## Exercise: distance to the site's neighbours, density of states near the Fermi level and change in volume per atom for a set of point defects in crystals that contain selenium

In the table, 10 point defects in crystals that contain selenium appear with their distance to the site's neighbours, density of states near the Fermi level and change in volume per atom. Each value was calculated with r2SCAN+D3(BJ) in VASP 6.6.1.

```
crystal,crystal structure,defect,mean distance to neighbours (Å),DOS within 0.4 eV of the Fermi level (states/eV per atom),change in volume (%)
ZrSe3,P2_1/m,12.5% La,3.02,0.301,3.2
Pt3TeSe5,P3m1,"Bi-doped, cell of 36 atoms",2.82,0.237,2.7
Ta2Se,P4/nmm,"Cl-doped, cell of 24 atoms",2.70,0.597,0.0
PtSeS,P3m1,16.7% Sb,2.62,0.180,-0.6
NbSe2,P-6m2,"Cl-doped, cell of 36 atoms",2.56,0.705,0.1
ZrHf3Te4Se4,P3m1,"P-doped, cell of 36 atoms",2.52,0.167,-0.9
ZrVSe2S2,P-3m1,25% As,2.50,0.386,-2.2
TiMoSe4,P-6m2,"V-doped, cell of 24 atoms",2.50,0.389,-0.3
ZrPtTeSe3,P3m1,"S-doped, cell of 24 atoms",2.40,0.165,-1.8
NbWSe2S2,P-6m2,"F-doped, cell of 24 atoms",2.29,0.320,-1.3
```

- The largest distance to the site's neighbours in the table belonged to ZrSe3 with 12.5% La, at 3.02 Å, while F-doped NbWSe2S2 had the smallest distance to the site's neighbours, at 2.29 Å.
- The table showed a tendency for the change in volume per atom to be larger in crystals whose distance to the site's neighbours was larger.
- This did not hold for ZrVSe2S2 with 25% As and F-doped NbWSe2S2. Although the distance to the site's neighbours was larger for ZrVSe2S2 with 25% As (2.50 Å) than for F-doped NbWSe2S2 (2.29 Å), the change in volume per atom of ZrVSe2S2 with 25% As (-2.2 %) was smaller than that of F-doped NbWSe2S2 (-1.3 %).